Hafnium-doped crystals and their calculated density of states near the Fermi level, change in volume per atom and distance to the site's neighbours

Using the unnamed code at the HSE06 level, the density of states near the Fermi level, change in volume per atom and distance to the site's neighbours were computed for 12 hafnium-doped crystals, and the table below reports them.

```
crystal,crystal structure,defect,DOS within 0.4 eV of the Fermi level (states/eV per atom),change in volume (%),mean distance to neighbours (Å)
YC2,I4/mmm,"Hf-doped, cell of 24 atoms",0.22,-3.1,2.508
InSb,Cmcm,"Hf-doped, cell of 24 atoms",0.31,-1.9,3.139
Y4ScAs5,I4/m,"Hf-doped, cell of 40 atoms",0.09,-0.5,2.784
ZrNi2Si2,I4/mmm,"Hf-doped, cell of 25 atoms",0.39,-0.2,2.965
Nb2GaC,P6_3/mmc,"Hf-doped, cell of 32 atoms",0.32,0.7,2.227
TaCo3,Cu3Au type,"Hf-doped, cell of 32 atoms",0.34,0.7,2.573
NbCr2,cubic Laves,"Hf-doped, cell of 24 atoms",0.59,0.8,2.895
Au5Sn,R32,"Hf-doped, cell of 24 atoms",0.28,0.8,2.957
TiPt3,P6_3/mmc,"Hf-doped, cell of 32 atoms",0.22,0.9,2.796
TiIr3,Cu3Au type,"Hf-doped, cell of 32 atoms",0.53,1.0,2.758
Pd,fcc,"Hf-doped, cell of 27 atoms",1.14,1.1,2.755
AlNi,CsCl type,"Hf-doped, cell of 32 atoms",0.38,4.6,2.705
```

No clear connection between the change in volume per atom and the distance to the site's neighbours can be seen in these results. Of the crystals in the table, Hf-doped InSb has the largest distance to the site's neighbours, at 3.139 Å, and Hf-doped Nb2GaC the smallest distance to the site's neighbours, at 2.227 Å.